## Band gap and density of crystals that contain zinc

Below you'll find 10 crystals that contain zinc with their band gap and density. These are calculated values. The method was PBEsol, run in GPAW.

| crystal | structure | band gap (eV) | density (g/cm³) |
|---|---|---|---|
| ZnHg5BiAsP2 | Amm2 | 0.00 | 9.5 |
| ZnAg | R-3m | 0.00 | 9.4 |
| ZnAg2Sn | Heusler | 0.00 | 9.1 |
| Zn2TeSe | R-3m | 0.00 | 6.9 |
| Zn2Cd2TeSe2S | P3 | 0.85 | 5.5 |
| Zn4Te2SeS | P1 | 0.93 | 5.4 |
| Zn3P2 | P4_2/nmc | 0.24 | 4.8 |
| ZnS | P6_422 | 1.56 | 4.7 |
| Zn5SeS4 | Imm2 | 1.77 | 4.5 |
| Mg3ZnSi4O12 | C2 | 4.08 | 3.3 |

ZnHg5BiAsP2 comes out with the highest density, 9.5 g/cm³. At the other end is Mg3ZnSi4O12, with 3.3 g/cm³. Band gap and density mostly move in opposite directions. Where the band gap is larger, the density is usually lower. Compare Zn2Cd2TeSe2S with Zn3P2. Zn2Cd2TeSe2S has the larger band gap of the two, 0.85 eV against 0.24 eV. Its density is still higher, 5.5 g/cm³ against 4.8 g/cm³. 4 crystals in the table contain sulfur. Their mean density is 5.0 g/cm³, against 7.2 g/cm³ for the others.